Lattice parameter b and shear modulus for crystals of space group P1

Here are lattice parameter b and shear modulus for 6 crystals of space group P1. The calculations used rVV10 and were carried out in the unnamed code.

| crystal | b (Å) | shear modulus (GPa) |
|---|---|---|
| Zn5HgS6 | 6.674 | 30.6 |
| W3Te2S4 | 5.748 | 25.9 |
| Zn2HgS3 | 6.987 | 22.5 |
| W3Te4S2 | 5.994 | 24.2 |
| ZnHg2S3 | 6.966 | 15.4 |
| Ge2SeS | 7.677 | 16.3 |

The shear modulus ranges from 15.4 GPa for ZnHg2S3 to 30.6 GPa for Zn5HgS6. Where the shear modulus is higher, the lattice parameter b is usually smaller. Zn5HgS6 and W3Te2S4 are one exception to this. The shear modulus of Zn5HgS6 is higher (30.6 GPa against 25.9 GPa). Its lattice parameter b is larger (6.674 Å against 5.748 Å).